The table lists the effective hole mass, volume per atom and minimum direct gap of 19 crystals that contain tellurium. The values were calculated with PBEsol+D3 in SIESTA 5.4.2. Unlike the other values, the mean atomic mass follows directly from the formula.

\begin{tabular}{lrrrrr}
\hline
crystal & structure & hole mass (mₑ) & volume per atom (Å³) & minimum direct gap (eV) & mean atomic mass (u) \\
\hline
In2HgTe4 & I-4 & 0.1 & 33.3 & 0.5 & 134.4 \\
Zn2HgTe2Se & I-4m2 & 0.1 & 28.1 & 0.4 & 110.9 \\
GaAgTe2 & I-42d & 0.1 & 29.3 & 0.4 & 108.2 \\
Cd4Te3S & Pmm2 & 0.2 & 30.8 & 0.6 & 108.1 \\
Cd2TeSe & Pmn2\_1 & 0.2 & 30.3 & 0.5 & 107.8 \\
MgCd2Te3 & P3m1 & 0.2 & 33.2 & 1.3 & 105.3 \\
Cd3Te2S & I-4m2 & 0.2 & 29.4 & 0.7 & 104.1 \\
AlGaCu2Te4 & I-4 & 0.2 & 26.8 & 0.9 & 91.8 \\
Zn5Te4Se & I-4 & 0.2 & 26.8 & 1.4 & 91.6 \\
Zn2TeSe & P3m1 & 0.2 & 25.2 & 0.6 & 84.3 \\
LiGaTe2 & I-42d & 0.3 & 28.6 & 1.8 & 83.0 \\
Zn3Te2S & I-4m2 & 0.2 & 24.0 & 1.3 & 80.6 \\
Zn4TeSe3 & P-43m & 0.2 & 23.6 & 1.2 & 78.3 \\
Mg5Te4Se & I-4 & 0.5 & 31.5 & 2.5 & 71.1 \\
Al2TeSe & R3m & 0.3 & 27.4 & 1.3 & 65.1 \\
Zn4TeS3 & P3m1 & 0.3 & 20.6 & 0.4 & 60.7 \\
Mg3Te2S & I-4m2 & 0.5 & 28.8 & 2.3 & 60.0 \\
Na2Te & antifluorite & 0.6 & 30.7 & 2.2 & 57.9 \\
Li2Te & antifluorite & 0.5 & 21.8 & 3.3 & 47.2 \\
\hline
\end{tabular}

Averaged over the 3 crystals that contain magnesium, the minimum direct gap is 2.0 eV. Averaged over the others, it is 1.1 eV. Crystals with a larger minimum direct gap mostly have a larger effective hole mass as well. MgCd2Te3 goes against this tendency when set beside Zn4TeS3. Its minimum direct gap is larger (1.3 eV against 0.4 eV). Its effective hole mass is smaller (0.2 mₑ against 0.3 mₑ).